**Table of minimum direct gaps for crystals with the rock-salt structure**

The following minimum direct gaps of 8 crystals with the rock-salt structure were calculated with VASP 6.6.1 at the HSE06 level. Structures used here come from an earlier relaxation with PBE. Unlike the other columns, the mean atomic mass follows directly from the formula.

```
crystal  mean atomic mass (u)  minimum direct gap (eV)
YbTe                      150                      3.3
KCl                        37                      6.4
NaH                        12                      5.8
GaN                        42                      3.7
CuCl                       49                      4.0
CdS                        72                      2.6
CaO                        28                      5.8
YN                         51                      1.6
```

Where the mean atomic mass is higher, the minimum direct gap is mostly smaller. YbTe and YN go against this tendency: YbTe has the higher mean atomic mass (150 u against 51 u), yet its minimum direct gap is larger (3.3 eV against 1.6 eV). The minimum direct gaps span 1.6 eV (YN) to 6.4 eV (KCl).